# Crystals that contain copper: calculated Fermi velocity, maximum zone-centre phonon frequency without LO shift and minimum optical phonon frequency

For 15 crystals that contain copper, the Fermi velocity, maximum zone-centre phonon frequency without LO shift and minimum optical phonon frequency were calculated with PBEsol using GPAW 26.7.0 and are given below.

| crystal | mean Fermi velocity (×10⁵ m/s) | max. phonon at Γ, no LO shift (cm⁻¹) | min. optical phonon at Γ (cm⁻¹) |
|---|---|---|---|
| InCuSeS (P3m1) | 2.7 | 277.2 | 36 |
| CuBi (NiAs type) | 8.9 | 201.9 | 64 |
| CuPtSb2 (P-3m1) | 7.7 | 217.3 | 74 |
| Zr2CuPt (P4/mmm) | 3.8 | 224.9 | 77 |
| Cu3Rh (Cmmm) | 3.8 | 277.2 | 90 |
| Al2CuRh (P3m1) | 5.6 | 370.6 | 91 |
| CoCuAuSn (P3m1) | 3.4 | 267.6 | 104 |
| CoCu2 (CdI2 type) | 3.9 | 257.1 | 107 |
| CuAg3 (Cu3Au type) | 9.6 | 191.7 | 115 |
| InCuPt (half-Heusler) | 9.6 | 218.0 | 117 |
| TiCu (WC type) | 2.9 | 252.7 | 122 |
| AlCu2Ag (Heusler) | 12.5 | 248.1 | 148 |
| Ti3Cu (Cu3Au type) | 1.6 | 275.2 | 150 |
| Cu3Pd (Cu3Au type) | 6.9 | 248.5 | 152 |
| AlCoCuRh (F-43m) | 2.4 | 322.9 | 188 |

As a tendency, the maximum zone-centre phonon frequency without LO shift is lower for the crystals with a higher Fermi velocity. The tendency fails for Al2CuRh and TiCu. Although Al2CuRh has the higher Fermi velocity, 5.6 ×10⁵ m/s against 2.9 ×10⁵ m/s, its maximum zone-centre phonon frequency without LO shift of 370.6 cm⁻¹ is higher than the 252.7 cm⁻¹ of TiCu. AlCu2Ag is also an exception: its Fermi velocity is higher than that of CuBi (12.5 ×10⁵ m/s against 8.9 ×10⁵ m/s), yet its maximum zone-centre phonon frequency without LO shift is higher (248.1 cm⁻¹ against 201.9 cm⁻¹).